**Calculated values for crystals of space group P-3m1, density, mean nearest-neighbour distance and formation energy**

For 6 crystals of space group P-3m1 we calculated the density, mean nearest-neighbour distance and formation energy with PET-OMat-S, using UPET. The results are collected in the table below. The mean atomic mass follows from the formula, so it does not depend on the method used.

```
crystal	density (g/cm³)	mean atomic mass (u)	mean nearest-neighbour distance (Å)	formation energy (eV/atom)
YAl2N3	4.88	30.8	2.15	-1.208
Al3NiRh2	7.28	57.6	2.55	-0.899
VMnBi2	9.39	131.0	2.86	0.292
CdPb2Te2Se	7.61	143.5	3.10	-0.418
Sn2PbSe3	6.61	113.6	3.04	-0.481
NiRu	10.60	79.9	2.53	0.106
```

In most rows, a higher formation energy is paired with a higher density. Treat this as a tendency, not a rule. When VMnBi2 and NiRu are compared, the tendency is reversed: VMnBi2 has the higher formation energy, 0.292 eV/atom against 0.106 eV/atom, yet its density is lower, 9.39 g/cm³ against 10.60 g/cm³. The formation energy spans a range from -1.208 eV/atom for YAl2N3 up to 0.292 eV/atom for VMnBi2.